# Tabulated Drude plasma energy and volume per atom of crystals of two elements

For 11 crystals of two elements, the Drude plasma energy and volume per atom were calculated with PBE in Quantum ESPRESSO. The values are collected in the following table.

<table>
<tr><th>crystal</th><th>Drude plasma energy (eV)</th><th>volume per atom (Å³)</th></tr>
<tr><td>NbMo2 (Fmmm)</td><td>7.800</td><td>16.4</td></tr>
<tr><td>ZrAl (P4/mmm)</td><td>5.249</td><td>19.3</td></tr>
<tr><td>Al3Ag (Cmmm)</td><td>9.638</td><td>16.8</td></tr>
<tr><td>AlP2 (P6/mmm)</td><td>10.548</td><td>15.8</td></tr>
<tr><td>HgBi2 (P6/mmm)</td><td>7.273</td><td>30.7</td></tr>
<tr><td>NbAu (CsCl type)</td><td>4.672</td><td>18.2</td></tr>
<tr><td>RhIr (P4/mmm)</td><td>9.559</td><td>14.3</td></tr>
<tr><td>ScSe (rock salt)</td><td>5.871</td><td>20.5</td></tr>
<tr><td>NbMo (P4/nmm)</td><td>7.870</td><td>16.8</td></tr>
<tr><td>AlB2 (P6/mmm)</td><td>9.033</td><td>8.6</td></tr>
<tr><td>NbMo (P4/mmm)</td><td>7.197</td><td>16.8</td></tr>
</table>

The highest Drude plasma energy in the table belongs to AlP2 (10.548 eV), the lowest to NbAu (4.672 eV). The table shows a tendency for the Drude plasma energy to be lower in crystals whose volume per atom is larger. The comparison of HgBi2 with NbAu departs from the trend: the volume per atom is 30.7 Å³ for HgBi2 and 18.2 Å³ for NbAu, but the Drude plasma energy is 7.273 eV and 4.672 eV, so HgBi2 has the higher value.